Calculated values (MS2, VASP) of the effective hole mass, band gap, mean nearest-neighbour distance and formation energy for 15 crystals that contain aluminium follow.

| crystal | hole mass (mₑ) | band gap (eV) | mean nearest-neighbour distance (Å) | formation energy (eV/atom) |
|---|---|---|---|---|
| Y2ScAl2N5 (R3m) | 3.456 | 2.371 | 2.02 | -1.3626 |
| YAlO3 (P3m1) | 1.326 | 3.179 | 1.96 | -3.1950 |
| Y2AlInN4 (I-4m2) | 0.790 | 1.748 | 2.16 | -1.0473 |
| YAlO3 (cubic perovskite) | 0.740 | 3.189 | 1.99 | -3.4612 |
| ScAl2Ga2N5 (R3m) | 0.655 | 2.660 | 1.93 | -1.1103 |
| YAlInN3 (C2/m) | 0.631 | 1.655 | 2.13 | -0.7973 |
| Sc3AlInN5 (Cm) | 0.602 | 1.479 | 2.17 | -1.3879 |
| NbAlPb2O6 (Pmm2) | 0.484 | 1.790 | 2.02 | -2.2436 |
| Sc3AlGaN5 (Cm) | 0.476 | 1.151 | 2.13 | -1.4611 |
| YSc3AlN5 (Cm) | 0.445 | 0.553 | 2.17 | -1.7520 |
| InAlN2 (R3m) | 0.348 | 0.863 | 1.95 | -0.6323 |
| Al2AsP (R3m) | 0.327 | 1.730 | 2.39 | -0.6721 |
| Al3GaSb2As2 (Pm) | 0.317 | 1.055 | 2.50 | -0.3531 |
| Al3Ga2AsP4 (Imm2) | 0.309 | 1.841 | 2.37 | -0.5922 |
| AlGaAsP (R3m) | 0.267 | 1.703 | 2.38 | -0.5126 |

The tendency is clear but not strict: a higher formation energy usually means a smaller effective hole mass. The tendency fails for Y2AlInN4 and NbAlPb2O6. Although Y2AlInN4 has the higher formation energy (-1.0473 eV/atom against -2.2436 eV/atom), its effective hole mass is larger (0.790 mₑ against 0.484 mₑ).

For the 6 crystals that contain yttrium, the mean effective hole mass is 1.231 mₑ, against 0.421 mₑ for the others. Y2ScAl2N5 and Sc3AlInN5 have nearly the same formation energy (-1.3626 eV/atom and -1.3879 eV/atom) but clearly different effective hole mass (3.456 mₑ and 0.602 mₑ). The largest effective hole mass in the table belongs to Y2ScAl2N5 (3.456 mₑ), the smallest to AlGaAsP (0.267 mₑ).